Crystals of three elements: effective electron mass and band gap

Using GLLB-SC in GPAW, the effective electron mass and band gap were calculated for 13 crystals of three elements, and these values make up the table below. These calculations start from crystal structures which had been relaxed with r2SCAN beforehand.

<table>
<tr><th>crystal</th><th>structure</th><th>electron mass (mₑ)</th><th>band gap (eV)</th></tr>
<tr><td>SiGeO4</td><td>F-43m</td><td>0.54</td><td>7.71</td></tr>
<tr><td>Si5GeN8</td><td>I-4</td><td>0.61</td><td>5.87</td></tr>
<tr><td>SnSiO4</td><td>P2_1</td><td>0.75</td><td>5.86</td></tr>
<tr><td>Li2W2O7</td><td>P-1</td><td>3.94</td><td>5.71</td></tr>
<tr><td>SrTlI3</td><td>Cmcm</td><td>0.55</td><td>5.70</td></tr>
<tr><td>SrSi6N8</td><td>Imm2</td><td>1.57</td><td>5.63</td></tr>
<tr><td>CsCu2Cl3</td><td>Cmcm</td><td>0.50</td><td>4.63</td></tr>
<tr><td>Hf2CN4</td><td>P-3m1</td><td>0.94</td><td>4.22</td></tr>
<tr><td>Mg2PCl</td><td>P-6m2</td><td>0.37</td><td>3.44</td></tr>
<tr><td>Zn3MoN4</td><td>Pmn2_1</td><td>1.62</td><td>3.39</td></tr>
<tr><td>TiSnS4</td><td>P222_1</td><td>0.93</td><td>2.83</td></tr>
<tr><td>Ba2NCl</td><td>R-3m</td><td>0.60</td><td>2.76</td></tr>
<tr><td>CuRhO2</td><td>R-3m</td><td>0.57</td><td>1.67</td></tr>
</table>

The effective electron mass does not follow the band gap in any obvious pattern across this set of crystals. At 3.94 mₑ, the effective electron mass of Li2W2O7 is the largest in the table, whereas Mg2PCl has the smallest effective electron mass, with 0.37 mₑ.